Debye temperature and shear modulus across a set of crystals that contain zirconium

For this exercise we calculated the Debye temperature and shear modulus of 10 crystals that contain zirconium with SevenNet-0, using SevenNet 0.13.0, and collected the results in the table.

| crystal | elastic Debye temperature (K) | shear modulus (GPa) |
|---|---|---|
| ZrZn2 (cubic Laves) | 259.80 | 28.54 |
| ZrNiO3 (R-3) | 466.02 | 56.48 |
| Zr2SiSnO8 (Pmmm) | 588.00 | 86.40 |
| KLaZr2O6 (P4/mmm) | 526.39 | 77.91 |
| ZrFe2 (cubic Laves) | 361.66 | 53.84 |
| ZrHf3Ti2N6 (C2/m) | 492.44 | 108.37 |
| ZrHfSi4 (P2/c) | 366.04 | 50.09 |
| ZrFeO3 (R3c) | 422.23 | 44.59 |
| Zr2SeN (P4/mmm) | 351.32 | 49.24 |
| MgZr4ZnO10 (Amm2) | 456.29 | 49.25 |

The Debye temperature ranges from 259.80 K for ZrZn2 to 588.00 K for Zr2SiSnO8. Compare the shear modulus with the Debye temperature: where one is higher, the other is usually higher too. A counterexample is found in ZrFe2 and ZrFeO3: 53.84 GPa against 44.59 GPa in shear modulus, so ZrFe2 has the higher shear modulus, but 361.66 K against 422.23 K in Debye temperature, so its Debye temperature is lower. If we take only the 5 crystals that contain oxygen, we find a mean Debye temperature of 491.79 K, compared with 366.25 K for all others.